Calculated data: volume per atom and band gap of 7 crystals that contain antimony. Method: r2SCAN+D3(BJ). Program: VASP 6.6.1. Mean atomic mass does not depend on the calculations. The formula fixes it.

| crystal | structure | volume per atom (Å³) | band gap (eV) | mean atomic mass (u) |
|---|---|---|---|---|
| Cs3BiSbBr9 | P3m1 | 37.7 | 2.451 | 103.5 |
| GaSb3Te2S4 | Cm | 26.1 | 0.810 | 81.8 |
| Sb2Se3 | C2/m | 28.0 | 0.759 | 96.1 |
| Bi2Sb2Se3S3 | R3m | 26.5 | 0.682 | 99.5 |
| AlBSb2 | R3m | 23.5 | 0.000 | 70.3 |
| Mg2SbSe2 | P6_3/mmc | 24.9 | 0.000 | 65.7 |
| LiAg2Sb | Heusler | 18.4 | 0.000 | 86.1 |

There is a tendency here. Crystals with a larger band gap usually have a larger volume per atom. GaSb3Te2S4 goes against this: its band gap is larger than that of Sb2Se3 (0.810 eV against 0.759 eV), yet its volume per atom is smaller (26.1 Å³ against 28.0 Å³).